### Crystals that contain aluminium and their volume per atom and density

Here are 14 crystals that contain aluminium. The columns show volume per atom and density. These are calculated values. The method is PET-OMAD-S, and the program is UPET 0.3.1. The atomic mass column needs no calculation. The formula fixes it.

| crystal | structure | volume per atom (Å³) | mean atomic mass (u) | density (g/cm³) |
|---|---|---|---|---|
| Al4CoOs3 | Im-3m | 13.0 | 92.2 | 11.795 |
| YAl3N4 | Cm | 12.2 | 28.2 | 3.847 |
| AlGa2AsP2 | I-4m2 | 21.1 | 50.5 | 3.987 |
| Al4GaIn2N7 | Imm2 | 11.9 | 36.1 | 5.035 |
| Al2AsP | P2_1/m | 22.4 | 40.0 | 2.967 |
| Al3Pt5 | Cmmm | 14.4 | 132.0 | 15.250 |
| InAlN2 | Pna2_1 | 12.7 | 42.5 | 5.536 |
| AlB2P3 | P3m1 | 14.2 | 23.6 | 2.762 |
| AlPO4 | C222_1 | 15.4 | 20.3 | 2.192 |
| Sc3AlO6 | Cm | 11.1 | 25.8 | 3.841 |
| YAlGa2N4 | I-4m2 | 10.7 | 38.9 | 6.023 |
| AlGa5Sb6 | P3m1 | 28.6 | 92.2 | 5.349 |
| Al6Sb4AsN | P3m1 | 24.6 | 61.5 | 4.149 |
| SrAl2Ga2 | Imm2 | 20.9 | 56.2 | 4.457 |

Among these crystals, Al3Pt5 has the highest density. AlPO4 has the lowest one. A higher mean atomic mass mostly goes with a higher density. The link is not strict. Not every pair fits. Al6Sb4AsN has the higher mean atomic mass, 61.5 u compared with 38.9 u for YAlGa2N4. Its density, 4.149 g/cm³, is lower than the 6.023 g/cm³ of YAlGa2N4. Al6Sb4AsN is the less dense crystal, although its atoms are heavier. The volume per atom settles it. It is 24.6 Å³ for Al6Sb4AsN and 10.7 Å³ for YAlGa2N4. Density equals mean atomic mass over volume per atom. The larger volume outweighs the larger mass. AlGa2AsP2 and Al4GaIn2N7 likewise go against the tendency. The mean atomic mass of AlGa2AsP2 is 50.5 u, and that of Al4GaIn2N7 is 36.1 u. The higher mean atomic mass belongs to AlGa2AsP2. Even so, AlGa2AsP2 has the lower density. Its value is 3.987 g/cm³, compared with 5.035 g/cm³ for Al4GaIn2N7. AlGa2AsP2 has the heavier atoms. Yet it is the less dense of the two. The reason is volume. Each atom of AlGa2AsP2 takes up 21.1 Å³, against 11.9 Å³ for Al4GaIn2N7. Density is mean atomic mass over volume per atom. The extra volume more than makes up for the extra mass. Consider the crystals that contain phosphorus. There are 4 of them. On average their density is 2.977 g/cm³, against 6.528 g/cm³ for the others. Not all of these crystals may be possible to make. Calculations of this kind cannot tell. Some are known only on paper.